### Density and volume per atom of crystals that contain carbon

Here we look at 11 crystals that contain carbon. Their density and volume per atom were calculated with PBE in VASP 6.6.1 and are given in the table. Unlike the other columns, the mean atomic mass is not calculated here but taken from the formula.

```
crystal   structure  mean atomic mass (u)  density (g/cm³)  volume per atom (Å³)
Hf4C          I-43m                   145            12.64                  19.1
Hf3C4        P6/mmm                    83             7.77                  17.8
TiW3C4        Pm-3m                    81            12.98                  10.3
Ti5C          F-43m                    42             4.39                  15.9
MoC3     Cu3Au type                    33             6.47                   8.5
B3C2Br         P4mm                    23             2.70                  14.0
CsBe6C3        Cmmm                    22             2.15                  17.2
Si4C3         F-43m                    21             2.40                  14.7
LiSiC          Cmcm                    16             2.49                  10.5
SiB4C        P6/mmm                    14             2.92                   7.9
B3C2            R32                    11             3.01                   6.2
```

- Crystals with a higher mean atomic mass mostly have a larger volume per atom as well.
- The tendency does not hold everywhere. Compare TiW3C4 and CsBe6C3: the mean atomic mass is 81 u for TiW3C4 and 22 u for CsBe6C3, while the volume per atom is 10.3 Å³ for TiW3C4 and 17.2 Å³ for CsBe6C3, so the volume per atom of TiW3C4 is smaller.
- We find a further case in MoC3 and Si4C3. With 33 u, the mean atomic mass of MoC3 is higher than the 21 u of Si4C3, yet the volume per atom of MoC3, 8.5 Å³, is smaller than that of Si4C3, 14.7 Å³.
- The largest volume per atom belongs to Hf4C (19.1 Å³). The smallest volume per atom belongs to B3C2 (6.2 Å³).